The table collects PBEsol results from SIESTA for the formation energy, net spin moment per atom and minimum optical phonon frequency of 7 crystals that contain manganese.

```
crystal,formation energy (eV/atom),net moment per atom (μB),min. optical phonon at Γ (cm⁻¹)
MnZnO3 (I4/mcm),-1.655,0.0,-254.5
MgMnO3 (I4/mcm),-2.195,0.0,-253.5
MnZnCd2Te4 (Cm),-0.178,0.6,28.4
MnCdSe2 (R3m),-0.381,1.2,34.1
MgMnO2 (P3m1),-2.069,1.2,120.1
MnNiPdPt (Pmmm),-0.212,1.2,124.7
MnFeNiPd (Pmmm),0.038,1.8,136.3
```

The highest minimum optical phonon frequency belongs to MnFeNiPd, with 136.3 cm⁻¹. At the other end, the minimum optical phonon frequency of MnZnO3 is lowest, with −254.5 cm⁻¹. The net spin moment per atom mostly increases along with the minimum optical phonon frequency: a higher minimum optical phonon frequency usually comes with a larger net spin moment per atom. The 3 crystals that contain oxygen have a mean minimum optical phonon frequency of −129.3 cm⁻¹, and the others one of 80.9 cm⁻¹. The table lists imaginary phonon frequencies with a negative sign. Where one appears, the structure is not stable in this form.